Listed below are the band gap and effective hole mass of 14 crystals that contain copper. The numbers come from calculations with GFN1-xTB as the method and tblite as the code.

```
crystal	structure	band gap (eV)	hole mass (mₑ)
Cu5AuCl6	R3	0.98	2.5
CuCl	wurtzite	1.79	2.7
Cu2BrCl	P3m1	1.82	3.7
Cu6BrCl5	P31m	1.85	2.6
Cu6Br5Cl	P31m	2.13	2.4
CuBr	zinc blende	2.18	2.1
CuAg3Br4	P-43m	2.26	2.6
Cu2IBr	Pmc2_1	2.41	1.5
Cu3I2Br	Cm	2.42	1.0
Cd2CuAg3I8	C2	2.67	0.9
CuI	zinc blende	2.68	0.8
CdCuAgI4	I-4	2.69	0.8
Cu2HgI4	I-42m	2.87	1.3
CuAgHgI4	P222	2.94	1.6
```

Averaged over the 7 crystals that contain iodine, the effective hole mass is 1.1 mₑ, and over the remaining ones it is 2.7 mₑ. In most pairs of crystals, the one with the larger band gap has the smaller effective hole mass. Compare CuAgHgI4 with Cd2CuAg3I8: although CuAgHgI4 has the larger band gap, 2.94 eV as opposed to 2.67 eV, its effective hole mass (1.6 mₑ) is larger than that of Cd2CuAg3I8 (0.9 mₑ). Another case of this kind involves Cu2BrCl and Cu5AuCl6. Although Cu2BrCl has the larger band gap of the two, 1.82 eV compared with 0.98 eV, its effective hole mass of 3.7 mₑ is larger than the value of 2.5 mₑ found for Cu5AuCl6.